This table gives calculated values of the degree of spin polarisation near the Fermi level, density of states near the Fermi level and net spin moment per atom for 14 crystals that contain tantalum, obtained with r2SCAN in VASP. The structures were not relaxed with the method used here but were obtained earlier with PBEsol. These calculations say nothing about whether each crystal can be made. Some of the crystals exist only on paper.

| crystal | degree of spin polarisation (%) | DOS within 0.2 eV of the Fermi level (states/eV per atom) | net moment per atom (μB) |
|---|---|---|---|
| Ba2TaRuO6 (P4/mmm) | 75.48 | 0.2 | 0.11 |
| SrCaTaRuO6 (F-43m) | 99.58 | 0.3 | 0.10 |
| Ba2TaRuO6 (Fm-3m) | 99.77 | 0.3 | 0.10 |
| TaCrWN3 (P-6) | 71.76 | 0.3 | 0.36 |
| TaCrN2 (I4mm) | 19.16 | 0.5 | 0.57 |
| TaCrN2 (R-3m) | 24.38 | 0.5 | 0.50 |
| Ta2FeRu (P4/mmm) | 38.89 | 0.6 | 0.38 |
| TaMnC (I-4m2) | 3.46 | 0.6 | 0.83 |
| TaCo6SiGe (P-6) | 60.93 | 0.7 | 0.55 |
| Ti2Ta2Co5Ni (P4mm) | 15.75 | 0.8 | 0.56 |
| TaCoNiRu (F-43m) | 52.05 | 0.9 | 0.55 |
| TaCo2Ru2W (Imm2) | 3.47 | 1.0 | 0.62 |
| TaCo2Ru2Mo (Imm2) | 3.65 | 1.0 | 0.63 |
| Ti2Ta (cubic Laves) | 9.03 | 1.3 | 0.69 |

With some exceptions, the crystals with larger net spin moments per atom are those with lower degrees of spin polarisation near the Fermi level. TaCo6SiGe and Ta2FeRu run against this tendency. Although the net spin moment per atom of TaCo6SiGe is larger, 0.55 μB as against 0.38 μB, its degree of spin polarisation near the Fermi level (60.93 %) is higher than that of Ta2FeRu (38.89 %). Another exception is Ti2Ta. Its net spin moment per atom of 0.69 μB is larger than the 0.62 μB of TaCo2Ru2W, yet its degree of spin polarisation near the Fermi level, 9.03 %, is higher than that of TaCo2Ru2W (3.47 %). Of the crystals in the table, 3 contain oxygen. Their mean net spin moment per atom is 0.10 μB, against 0.57 μB for the remaining crystals.